I ran PET-MAD-S 1.6+D3(BJ) calculations in UPET on 19 crystals that contain cadmium to get their density, mean nearest-neighbour distance and formation energy. The table gives the results. The mean atomic mass is not a result of the calculations. It follows directly from the formula.

```
crystal         structure  density (g/cm³)  mean nearest-neighbour distance (Å)  formation energy (eV/atom)  mean atomic mass (u)
GaCd2AgS4           I-42m            4.784                               2.3736                     −0.7774                  66.3
CdZnS2              P-4m2            4.576                               2.3846                     −0.9425                  60.5
ZnCdSeS               R3m            5.081                               2.4021                     −0.8639                  72.2
Cd2SiGeAs4            I-4            5.360                               2.4359                     −0.1671                  78.2
CdCl2               P-4m2            3.647                               2.4777                     −1.3135                  61.1
Na4ZnCdS4            I222            3.048                               2.5320                     −1.1980                  39.8
Cd3HgS4                Pm            5.488                               2.5329                     −0.7095                  83.3
Cd4HgS5              Imm2            5.354                               2.5343                     −0.7356                  81.1
Zn2Cd3HgSe6          P3m1            5.979                               2.5452                     −0.6701                  95.2
Cd5Se2S3              R3m            5.163                               2.5601                     −0.8030                  81.6
Cd3HgSe2S2             Pm            5.880                               2.5662                     −0.6596                  95.0
Mg3CdTe2SeS          Pmm2            3.971                               2.5814                     −1.1298                  68.9
Cd2Cu3AgGe2Te8         C2            6.051                               2.6066                     −0.1981                 105.6
Mg3Cd3Te5S           P31m            4.703                               2.6707                     −0.8827                  90.0
Zn2CdHgTe4            R3m            6.341                               2.6945                     −0.4460                 119.3
MgZnCd2Te4            I-4            5.291                               2.7001                     −0.6789                 103.1
Mg2CdHgI8              Pm            4.747                               2.7567                     −1.0890                 114.7
MgCdTe2             P-4m2            4.822                               2.7873                     −0.8088                  98.0
Cd4HgTe5             Imm2            6.188                               2.8194                     −0.4727                 128.8
```

The highest formation energy here belongs to Cd2SiGeAs4, at −0.1671 eV/atom. At the other end is CdCl2, with −1.3135 eV/atom. As a rule, a higher formation energy goes with a higher density in this table. Compare Cd2SiGeAs4 with Zn2Cd3HgSe6: the first has the higher formation energy (−0.1671 eV/atom against −0.6701 eV/atom) and still the lower density (5.360 g/cm³ against 5.979 g/cm³).